# Mean nearest-neighbour distance and bulk modulus of crystals that contain magnesium

We calculated the mean nearest-neighbour distance and bulk modulus of 7 crystals that contain magnesium with PBEsol, using VASP, and the results are collected in the table.

```
crystal      structure  mean nearest-neighbour distance (Å)  bulk modulus (GPa)
MgAl7            P-6m2                               2.8466                  72
Mg3CdI2N2         Cmm2                               2.2656                  56
MgCd3Se2S2          Cm                               2.5152                  56
MgSiAsP     I2_12_12_1                               2.3561                  69
Mg3Sn       Cu3Au type                               3.1429                  46
Mg6InCd          P-6m2                               3.0940                  43
Mg3Hg       Cu3Au type                               3.0797                  47
```

The highest bulk modulus in the table belongs to MgAl7, at 72 GPa, and the lowest to Mg6InCd, at 43 GPa. On the whole, crystals with a larger mean nearest-neighbour distance have a lower bulk modulus, though there are exceptions. MgAl7 does not fit this tendency: its mean nearest-neighbour distance is larger than that of Mg3CdI2N2 (2.8466 Å against 2.2656 Å), yet its bulk modulus is higher (72 GPa against 56 GPa).